A table of crystals of two elements: volume per atom and density

Using B3LYP in VASP 6.6.1, we calculated the volume per atom and density of 10 crystals of two elements, and the results are collected in the table below. Mean atomic masses come straight from the formulae rather than from the calculations.

```
crystal    structure  volume per atom (Å³)  density (g/cm³)  mean atomic mass (u)
TaN          WC type                  11.0            14.70                  97.5
AlN        rock salt                   8.3             4.08                  20.5
InAs         WC type                  30.1             5.24                  94.9
TiSe       CsCl type                  17.1             6.18                  63.4
InTe       rock salt                  32.0             6.29                 121.2
NbSi       CsCl type                  16.2             6.19                  60.5
HfO2        fluorite                  10.9            10.72                  70.2
PbS          WC type                  28.4             6.99                 119.6
SrO        rock salt                  17.7             4.87                  51.8
ZnS      zinc blende                  20.8             3.89                  48.7
```

A higher density tends to go with a higher mean atomic mass in this table. One pair that breaks the pattern is TaN and InTe. Although TaN has a higher density (14.70 g/cm³, compared with 6.29 g/cm³ for InTe), its mean atomic mass is lower (97.5 u, compared with 121.2 u). The volume per atom explains why InTe falls behind TaN on density despite its heavier atoms. At 32.0 Å³ against 11.0 Å³, the extra room more than offsets the extra mass. TiSe (6.18 g/cm³) and InTe (6.29 g/cm³) are a near match in density. In mean atomic mass, however, they stand well apart, at 63.4 u and 121.2 u. Of all the crystals here, TaN has the highest density, at 14.70 g/cm³, and ZnS the lowest density, at 3.89 g/cm³. Averaged over the 3 crystals that belong to the WC type, the density is 8.98 g/cm³. For the others, it is 6.03 g/cm³.